The table lists formation energy, effective hole mass and density for 11 crystals that contain silicon. All values were calculated with rSCAN in VASP 6.6.1.

| crystal | structure | formation energy (eV/atom) | hole mass (mₑ) | density (g/cm³) |
|---|---|---|---|---|
| Si3Ge5Sn2 | I-4m2 | 0.078 | 0.09 | 4.709 |
| HgSiPN | P3m1 | 0.071 | 0.30 | 6.585 |
| HfSiC2 | P3m1 | -0.204 | 1.04 | 7.343 |
| Ti3Si5C8 | P-4 | -0.217 | 1.56 | 3.482 |
| TiSiC2 | R3m | -0.221 | 1.37 | 3.552 |
| Si3N4 | P6_3/m | -1.343 | 1.02 | 3.216 |
| Si2GeSnO8 | Pmmm | -2.239 | 1.44 | 5.595 |
| Si2GeSnO8 | Immm | -2.322 | 1.34 | 5.646 |
| SiGeO4 | C2 | -2.398 | 2.76 | 2.933 |
| TiSi2GeO8 | Immm | -2.713 | 1.47 | 4.782 |
| Al2Si2O7 | Fd-3m | -2.895 | 1.45 | 4.085 |

Compare formation energy and effective hole mass. In most cases, the crystal with the higher formation energy has the smaller effective hole mass. Compare Ti3Si5C8 with Si2GeSnO8 (Immm). Ti3Si5C8 has the higher formation energy: -0.217 eV/atom against -2.322 eV/atom. Its effective hole mass is larger, though: 1.56 mₑ against 1.34 mₑ.

A further exception is SiGeO4 compared with Al2Si2O7. SiGeO4 has a higher formation energy (-2.398 eV/atom vs. -2.895 eV/atom), but its effective hole mass is larger (2.76 mₑ vs. 1.45 mₑ). The formation energy ranges from -2.895 eV/atom for Al2Si2O7 to 0.078 eV/atom for Si3Ge5Sn2. Group the crystals. 5 of them contain oxygen, with a mean formation energy of -2.513 eV/atom. The others give a mean of -0.306 eV/atom.